The table lists the volume per atom and formation energy of 11 crystals of space group P-6m2 that contain platinum, calculated with r2SCAN in VASP 6.6.1. The mean atomic mass follows directly from the formula of each crystal and is not a calculated result.

| crystal | mean atomic mass (u) | volume per atom (Å³) | formation energy (eV/atom) |
|---|---|---|---|
| Pt6RhIr | 183.2 | 15.1 | 0.1033 |
| TaPt4Ge | 172.3 | 15.9 | -0.3665 |
| Pt4GeSn | 161.9 | 16.3 | -0.2266 |
| Pt8SiGe3 | 150.6 | 15.6 | -0.2874 |
| Pd4PtGe | 115.6 | 15.2 | -0.1877 |
| NiPtRu2 | 114.0 | 13.4 | 0.1807 |
| Co4PtGe | 83.9 | 12.4 | 0.0564 |
| CaCu4Pt | 81.6 | 15.4 | -0.3242 |
| NiCu6Pt | 79.4 | 11.9 | -0.0392 |
| Fe6NiPt | 73.6 | 12.6 | -0.0164 |
| Al6CuPt | 52.6 | 15.5 | -0.2388 |

At the ends of the range of the volume per atom stand Pt4GeSn (16.3 Å³) and NiCu6Pt (11.9 Å³). Crystals with a higher formation energy tend to have a smaller volume per atom, though not without exceptions. An exception is seen for Pt6RhIr and NiCu6Pt: Pt6RhIr has the higher formation energy of the two (0.1033 eV/atom against -0.0392 eV/atom), yet its volume per atom is larger (15.1 Å³ against 11.9 Å³). A mean volume per atom of 12.6 Å³ is obtained for the 3 crystals that contain nickel, compared with 15.2 Å³ for the rest.